# The formation energy, Young's modulus, bulk modulus and density of crystals of three elements

Below you will find 10 crystals of three elements. Their formation energy, Young's modulus, bulk modulus and density were calculated with MACE-MPA-0, and MACE 0.3.16 was the program used.

```
crystal,formation energy (eV/atom),Young's modulus (GPa),bulk modulus (GPa),density (g/cm³)
Ta2Co5Ir (Amm2),-0.296,277.33,258,13.8
TiNbO4 (P4/mmm),-2.698,159.97,240,5.6
FeNi2Pt (P2/m),-0.139,246.69,215,12.2
Sc3Al2N5 (I4/mmm),-1.581,347.74,203,4.1
Al2Ni7Si2 (P-6m2),-0.466,166.77,165,6.5
Mg3Zn2O5 (C2/m),-2.277,223.64,159,4.8
Ti2ZnNi (P4/mmm),-0.251,91.30,125,6.3
ScVGe4 (F222),-0.274,181.52,119,6.6
Ca2PbO4 (Pbam),-2.304,133.35,107,5.8
Hf3Sb2S3 (P-62m),-0.971,91.70,73,8.1
```

The highest density belongs to Ta2Co5Ir, at 13.8 g/cm³. At the other end sits Sc3Al2N5, whose density of 4.1 g/cm³ is the lowest in the table. Next, compare formation energy and density. In this table, a higher formation energy usually goes along with a higher density. Looking closely, Ti2ZnNi and Hf3Sb2S3 do not fit the pattern. The formation energy is -0.251 eV/atom for Ti2ZnNi and -0.971 eV/atom for Hf3Sb2S3, while the density is 6.3 g/cm³ for Ti2ZnNi and 8.1 g/cm³ for Hf3Sb2S3, so the density of Ti2ZnNi is lower. For a further exception, take Sc3Al2N5 and TiNbO4. You would expect Sc3Al2N5, with the higher formation energy of -1.581 eV/atom against -2.698 eV/atom, to follow the trend. Its density, however, is lower: 4.1 g/cm³ for Sc3Al2N5 compared with 5.6 g/cm³ for TiNbO4.